Volume per atom and density for a set of crystals that contain phosphorus

For 12 crystals that contain phosphorus, the table gives volume per atom and density. The values come from vdW-DF-cx calculations that I run in SIESTA. These calculations do not show whether all of these crystals can be made, and some of them exist only on paper.

\begin{tabular}{lrrr}
\hline
crystal & structure & volume per atom (Å³) & density (g/cm³) \\
\hline
Rh2P & antifluorite & 14.01 & 9.4 \\
MoP2 & Cmc2\_1 & 14.67 & 6.0 \\
Co2PI & P-6m2 & 15.83 & 7.2 \\
WMoAs2P2 & Cm & 16.04 & 8.5 \\
SrRh2P2 & I4/mmm & 18.07 & 6.5 \\
Ga2PN & P-6m2 & 19.76 & 3.9 \\
ZnCdP4 & F222 & 20.41 & 4.1 \\
CdGeP2 & I-42d & 22.96 & 4.5 \\
GaIn3AsP3 & Pm & 25.51 & 4.7 \\
Ga2In2As3P & P3m1 & 25.61 & 5.1 \\
Mg3Sb2As2P2 & Cmm2 & 27.37 & 3.6 \\
SrPbPI & Pmm2 & 43.43 & 4.3 \\
\hline
\end{tabular}

The density and the volume per atom mostly run against each other. A higher density usually comes with a smaller volume per atom. Compare Ga2In2As3P with Ga2PN. The density is 5.1 g/cm³ for Ga2In2As3P and 3.9 g/cm³ for Ga2PN. The volume per atom is 25.61 Å³ and 19.76 Å³. So Ga2In2As3P has the higher density and yet the larger volume per atom. Even with the larger volume per atom, Ga2In2As3P has the higher density. Its atoms are heavier, 78.10 u on average compared with 46.11 u for Ga2PN, and that settles it. WMoAs2P2 and MoP2 break the trend too: WMoAs2P2 has the higher density (8.5 g/cm³ against 6.0 g/cm³), yet its volume per atom of 16.04 Å³ is larger than the 14.67 Å³ of MoP2. WMoAs2P2 has the larger volume per atom, yet it is denser than MoP2. The reason is that its atoms are heavier on average, 81.93 u against 52.63 u, and density is the mean atomic mass divided by the volume per atom. Of all the crystals here, Rh2P comes out with the highest density (9.4 g/cm³), while Mg3Sb2As2P2 has the lowest (3.6 g/cm³).